## Degree of spin polarisation near the Fermi level, density of states near the Fermi level and maximum atomic spin moment for crystals that contain antimony

Calculated values of degree of spin polarisation near the Fermi level, density of states near the Fermi level and maximum atomic spin moment are given below for 6 crystals that contain antimony. All calculations used PBEsol and were run in VASP. The crystal structures were relaxed beforehand with PBE.

```
crystal,degree of spin polarisation (%),DOS within 0.2 eV of the Fermi level (states/eV per atom),max. spin moment of an atom (μB)
BaMnSb2 (I4/mmm),21.1,0.81,3.792
CeTi2Ge2Sb (P4mm),41.7,1.94,0.697
Mn3Ni3SbP2 (P-6),42.3,0.73,2.482
CeTi2Sn2Sb (P4mm),49.3,2.26,0.793
Co6PbSb (P4/mmm),79.0,1.65,1.087
Mn2CoCuSb2 (R3m),96.9,0.28,3.718
```

The largest maximum atomic spin moment belongs to BaMnSb2 (3.792 μB) and the smallest to CeTi2Ge2Sb (0.697 μB). There is a general tendency for the density of states near the Fermi level to be lower where the maximum atomic spin moment is larger.

This does not hold for every pair. BaMnSb2 has the larger maximum atomic spin moment (3.792 μB against 2.482 μB for Mn3Ni3SbP2), yet its density of states near the Fermi level is higher: 0.81 states/eV per atom against 0.73 states/eV per atom. For the 3 entries that contain manganese, the mean maximum atomic spin moment is 3.331 μB. The remaining entries have a mean of 0.859 μB.